We calculated the density and effective hole mass of 13 crystals that contain magnesium with PBE, using SIESTA, and collected the results in the table below. The calculations did not show that all of the crystals can be prepared. Some of them exist only on paper.

| crystal | structure | density (g/cm³) | hole mass (mₑ) |
|---|---|---|---|
| MgZn2HgSe2S2 | P1 | 4.8 | 0.30 |
| Mg6As3P | R-3m | 2.8 | 0.46 |
| Mg5TeSeS3 | R3m | 2.7 | 0.47 |
| Mg2Zn2SeS3 | Cm | 3.3 | 0.50 |
| MgZn2CdO4 | Pm | 5.1 | 0.57 |
| MgZnGaCuS4 | I-4 | 3.5 | 0.64 |
| MgZnO2 | Pmn2_1 | 4.1 | 0.84 |
| Mg2GaCuS4 | I-42m | 3.0 | 0.90 |
| Mg2TiSnO6 | R3 | 4.6 | 1.59 |
| MgZn2GeO4 | P-42m | 4.5 | 1.86 |
| MgSiGeSnN4 | P1 | 4.7 | 2.47 |
| MgSiO3 | C2/m | 3.2 | 2.66 |
| SrMgO4 | P2_1/c | 3.9 | 2.68 |

The values gave no indication of a clear link between the effective hole mass and the density. Of the crystals listed, MgZn2CdO4 had the highest density (5.1 g/cm³) and Mg5TeSeS3 the lowest (2.7 g/cm³).